With LDA in SIESTA 5.4.2, we calculate the minimum direct gap, ionisation energy and electron affinity of 14 films that contain aluminium and list them below. The structures come from an earlier relaxation with PBE.

| crystal | crystal structure | film | minimum direct gap (eV) | ionisation energy (eV) | electron affinity (eV) |
|---|---|---|---|---|---|
| Al2O3(0001) | R-3c | 6.6 Å | 4.994 | 7.3 | 2.30 |
| Sc2AlN3(10-10) | P-3m1 | 10.8 Å | 0.984 | 4.1 | 3.17 |
| Sc3AlN4(11-20) | R-3m | 7.8 Å | 0.204 | 3.4 | 3.22 |
| TaAlO4(110) | C2/m | 10.9 Å | 3.679 | 7.3 | 3.69 |
| AlP(11-20) | wurtzite | 15.5 Å | 1.815 | 5.7 | 3.84 |
| Al2PN(11-20) | P3m1 | 7.0 Å | 1.459 | 5.4 | 3.94 |
| Al2Ga3Sb2As3(100) | I-4m2 | 8.4 Å | 0.717 | 4.9 | 4.17 |
| AlGaTlP3(010) | Imm2 | 8.0 Å | 1.080 | 5.3 | 4.20 |
| Al2GaAsP2(11-20) | P3m1 | 7.9 Å | 1.417 | 5.5 | 4.34 |
| Al2InN3(11-20) | P3m1 | 4.9 Å | 0.791 | 5.2 | 4.45 |
| Al4C3(11-20) | R-3m | 5.0 Å | 0.379 | 4.8 | 4.56 |
| AlInO3(100) | C2/m | 19.2 Å | 2.243 | 7.0 | 4.76 |
| AlGaO3(10-11) | R-3 | 16.3 Å | 2.413 | 7.3 | 4.91 |
| AlInS3(11-20) | R3c | 12.7 Å | 1.315 | 6.4 | 5.12 |

Al2O3(0001) has the largest minimum direct gap in the table, 4.994 eV, and Sc3AlN4(11-20) has the smallest minimum direct gap, 0.204 eV. Crystals with a higher ionisation energy mostly have a larger minimum direct gap as well. Compare Al2Ga3Sb2As3(100) and Sc2AlN3(10-10). The ionisation energy of Al2Ga3Sb2As3(100) is higher, 4.9 eV against 4.1 eV, but its minimum direct gap is smaller: 0.717 eV against 0.984 eV.